Density and mean nearest-neighbour distance of crystals that contain tin

Below are calculated values of the density and mean nearest-neighbour distance for 11 crystals that contain tin. The method throughout was CHGNet 0.3.0+D3(BJ), run in the chgnet package. The column of mean atomic mass comes from the chemical formula, not from the calculations.

```
crystal             density (g/cm³)  mean nearest-neighbour distance (Å)  mean atomic mass (u)
ZrSnPb2O6 (R3m)                8.29                                2.147                 72.03
Cd2SnO4 (Pbam)                 7.46                                2.150                 58.22
HfSnSe4 (P-3m1)                6.98                                2.693                102.18
SnO2 (Pbcn)                    6.86                                2.059                 50.24
SnC (P6_3mc)                   6.73                                2.184                 65.36
GeSn2Se6 (C2/m)                6.10                                2.654                 87.10
Sr2TiSnO6 (I4/m)               5.73                                2.102                 43.78
CaAl2SnO6 (R32)                5.07                                1.945                 30.87
CdCu2SnS4 (I-42m)              4.87                                2.338                 60.81
Ca2TiSnO6 (P4/mmm)             4.60                                2.101                 34.27
SnBr2F2 (Cmmm)                 3.51                                2.268                 63.30
```

Mean nearest-neighbour distance and mean atomic mass broadly go together here: a larger mean nearest-neighbour distance usually comes with a higher mean atomic mass. CdCu2SnS4 goes against this: its mean nearest-neighbour distance is larger than that of ZrSnPb2O6 (2.338 Å against 2.147 Å), yet its mean atomic mass is lower (60.81 u against 72.03 u). The largest mean nearest-neighbour distance in the table belongs to HfSnSe4 (2.693 Å), and the smallest to CaAl2SnO6 (1.945 Å).